**Computed band gaps of crystals of space group Pmmm that contain oxygen**

We calculated band gaps for 8 crystals of space group Pmmm that contain oxygen. The method was WC. The program was FLEUR. The results are listed below. Geometries were taken from a PBE relaxation done beforehand. The mean atomic mass is derived from the formula, not from the calculations.

<table>
<tr><th>crystal</th><th>band gap (eV)</th><th>mean atomic mass (u)</th></tr>
<tr><td>KNaNbBiO6</td><td>0.000</td><td>46.00</td></tr>
<tr><td>KNaTaNbO6</td><td>1.806</td><td>43.19</td></tr>
<tr><td>RuWO4</td><td>0.000</td><td>58.15</td></tr>
<tr><td>Ti2VWO8</td><td>0.000</td><td>38.21</td></tr>
<tr><td>Zr3HfO8</td><td>3.288</td><td>48.35</td></tr>
<tr><td>IrWO4</td><td>0.000</td><td>73.34</td></tr>
<tr><td>TiGeO4</td><td>1.247</td><td>30.75</td></tr>
<tr><td>BaSrHfTiO6</td><td>2.294</td><td>54.73</td></tr>
</table>

The 3 crystals that contain tungsten have a mean band gap of 0.000 eV. The others have a mean of 1.727 eV. The mean atomic mass does not follow the band gap in any clear way here.